Each of the 7 crystals of space group R3 in the table has its effective electron mass and volume per atom from a calculation with PBE, run in the unnamed code.

| crystal | electron mass (mₑ) | volume per atom (Å³) |
|---|---|---|
| Ge3Sn3N8 | 0.12 | 13.511 |
| KLiNbSbO6 | 0.49 | 12.327 |
| GdGa3O6 | 0.27 | 11.173 |
| Mg2GeSnO6 | 0.30 | 10.874 |
| Mg2HfSiO6 | 0.54 | 10.275 |
| Mg2ZrSiO6 | 0.95 | 10.255 |
| Mg2TiSiO6 | 2.11 | 9.754 |

The effective electron mass and the volume per atom tend to move in opposite directions: a larger effective electron mass usually comes with a smaller volume per atom. Compare KLiNbSbO6 with GdGa3O6: a larger effective electron mass for KLiNbSbO6 (0.49 mₑ against 0.27 mₑ) comes with a larger volume per atom (12.327 Å³ against 11.173 Å³). The series Mg2TiSiO6 2.11 mₑ, Mg2ZrSiO6 0.95 mₑ, Mg2HfSiO6 0.54 mₑ replaces one element by the next one down its group. The effective electron mass decreases at every step.